# Bulk modulus, volume per atom and shear modulus of crystals of three elements

The following table contains calculated values: the bulk modulus, volume per atom and shear modulus of 9 crystals of three elements, obtained with MACE-MPA-0 in MACE.

| crystal | structure | bulk modulus (GPa) | volume per atom (Å³) | shear modulus (GPa) |
|---|---|---|---|---|
| Al4NiPt | I422 | 136.0 | 15.208 | 53 |
| ScIn2N3 | Cc | 114.2 | 15.589 | 45 |
| NiPdGe | Amm2 | 151.6 | 13.944 | 42 |
| SrInGe | Pnma | 36.1 | 27.819 | 11 |
| Cu12Sn3Sb | Pmm2 | 103.8 | 14.537 | 31 |
| ScTi6Nb | P-6m2 | 127.9 | 17.862 | 24 |
| Nb6AlPt | Pm-3 | 174.7 | 17.561 | 82 |
| ZrSnC2 | P3m1 | 142.1 | 16.224 | 42 |
| NbW3Si8 | C2/m | 274.2 | 13.736 | 179 |

A tendency can be seen in the table: a higher bulk modulus mostly comes with a higher shear modulus. NiPdGe and Al4NiPt form an exception: with bulk modulus values of 151.6 GPa and 136.0 GPa, the shear modulus of NiPdGe (42 GPa) is lower than that of Al4NiPt (53 GPa).